**Results for crystals of space group Pm that contain arsenic: lattice parameter b and Young's modulus**

The table lists the lattice parameter b and Young's modulus of 10 crystals of space group Pm that contain arsenic, calculated with PET-MAD-S 1.6+D3(BJ) in UPET 0.3.1. Some of these crystals exist only on paper. Calculations of this kind do not show which of them can be made.

```
crystal	b (Å)	Young's modulus (GPa)
Ga4AsP3	3.8593	120
Al10SbAsP8	3.9007	110
Ga6SbAsP4	3.9277	111
Al2GaIn2As5	4.1044	84
Ga2In2SbAsP2	4.1310	84
Al3Ga2In5As10	4.1355	82
In4AsP3	4.1794	75
Al2In2SbAs2P	4.1796	78
In10SbAsP8	4.2007	72
In3SbAsP	4.3358	64
```

A higher Young's modulus generally goes with a smaller lattice parameter b. Ga6SbAsP4 and Al10SbAsP8 depart from this. Ga6SbAsP4 has the higher Young's modulus (111 GPa against 110 GPa), yet its lattice parameter b is larger (3.9277 Å against 3.9007 Å). In3SbAsP shows the largest lattice parameter b of the set, 4.3358 Å, and Ga4AsP3 the smallest, 3.8593 Å. Averaged over the 7 crystals that contain indium, the lattice parameter b is 4.1809 Å. The remaining crystals average 3.8959 Å.